**Screening results: maximum shift of a host atom and gap between filled and empty levels for point defects in crystals that contain boron**

Using Quantum ESPRESSO with PBEsol, we computed the maximum shift of a host atom and gap between filled and empty levels for a set of 7 point defects in crystals that contain boron, listed in the table that follows.

\begin{tabular}{lrrrr}
\hline
crystal & crystal structure & defect & max. shift of a host atom (Å) & gap between filled and empty levels (eV) \\
\hline
B3PN2 & Cm & B vacancy (site 1 of 6), cell of 35 atoms & 0.268 & 0.00 \\
FeBO3 & R-3c & B vacancy, cell of 39 atoms & 0.296 & 0.28 \\
BAsO4 & I-4 & As-on-B antisite, cell of 30 atoms & 0.793 & 2.69 \\
NbBO4 & I4\_1/amd & O interstitial, cell of 37 atoms & 0.843 & 2.62 \\
B2PN & P3m1 & B vacancy (4-fold site), cell of 35 atoms & 0.182 & 0.00 \\
BN & – & B vacancy, sheet, cell of 31 atoms & 0.118 & 0.15 \\
NaBH4 & P4\_2/nmc & Na vacancy, cell of 23 atoms & 0.819 & 0.79 \\
\hline
\end{tabular}

The 3 crystals that contain oxygen have a mean gap between filled and empty levels of 1.86 eV, compared with 0.24 eV for the rest. Sorting the table by gap between filled and empty levels shows that the maximum shift of a host atom mostly increases along with it, in the sense that a larger gap between filled and empty levels tends to go with a larger maximum shift of a host atom. An exception to this trend shows up with the B vacancy in BN and the B vacancy in B3PN2. Although the B vacancy in BN has the larger gap between filled and empty levels of the two (0.15 eV against 0.00 eV), its maximum shift of a host atom is smaller, at 0.118 Å against 0.268 Å.